Lattice parameter a, longitudinal speed of sound, elastic constant C33 and elastic constant C13 of crystals of space group P312

This table shows the lattice parameter a, longitudinal speed of sound, elastic constant C33 and elastic constant C13 of 9 crystals of space group P312. None of the values is measured: all were calculated in the unnamed code with PBEsol.

```
crystal,a (Å),longitudinal speed of sound (km/s),C33 (GPa),C13 (GPa)
SrPtTeO6,5.23,5.0,109.75,62
SrMnTeO6,5.08,5.9,121.11,58
HfMoN2,5.07,7.0,744.20,177
SrMnWO6,5.06,5.4,116.51,63
SrMnSeO6,4.90,6.4,142.09,60
TiMoN2,4.90,9.2,804.61,188
Al10WMo,4.88,7.3,290.57,62
VMoN2,4.81,9.2,853.50,209
SrMnSO6,4.76,7.0,165.28,64
```

Of all the crystals listed, SrPtTeO6 has the largest lattice parameter a, at 5.23 Å. The smallest lattice parameter a belongs to SrMnSO6, at 4.76 Å. There is a tendency in the table for the longitudinal speed of sound to be lower where the lattice parameter a is larger. An exception is TiMoN2. Its lattice parameter a (4.90 Å) is larger than that of SrMnSO6 (4.76 Å), while its longitudinal speed of sound (9.2 km/s) is higher than that of SrMnSO6 (7.0 km/s). The series SrMnSO6 4.76 Å, SrMnSeO6 4.90 Å, SrMnTeO6 5.08 Å differs in a single element, taken further down the same group each time. Along it the lattice parameter a grows at every step.